**Log entry: density and volume per atom of crystals of space group R-3c that contain oxygen**

This entry collects density and volume per atom of 9 crystals of space group R-3c that contain oxygen. We calculated everything with PET-OMat-S, using UPET. Mean atomic mass comes straight from the formula, not from the calculations.

```
crystal  mean atomic mass (u)  density (g/cm³)  volume per atom (Å³)
TiBO3                    21.3            3.679                  9.63
MnCO3                    23.0            3.544                 10.77
CaSiO3                   23.2            2.715                 14.21
Cr2O3                    30.4            4.901                 10.30
NaMoO3                   33.4            4.710                 11.77
InBO3                    34.7            5.291                 10.90
PrAlO3                   43.2            6.526                 10.99
TeO3                     43.9            5.997                 12.16
Y2O3                     45.2            5.084                 14.75
```

Roughly speaking, mean atomic mass follows volume per atom: a larger volume per atom mostly goes with a higher mean atomic mass. CaSiO3 and InBO3 don't fit this. The volume per atom of CaSiO3 is larger (14.21 Å³ vs. 10.90 Å³), but its mean atomic mass of 23.2 u is lower than the 34.7 u of InBO3. Of all crystals in the table, Y2O3 has the largest volume per atom (14.75 Å³) and TiBO3 the smallest volume per atom (9.63 Å³). MnCO3 and InBO3 have nearly the same volume per atom (10.77 Å³ and 10.90 Å³) but clearly different mean atomic masses: 23.0 u and 34.7 u.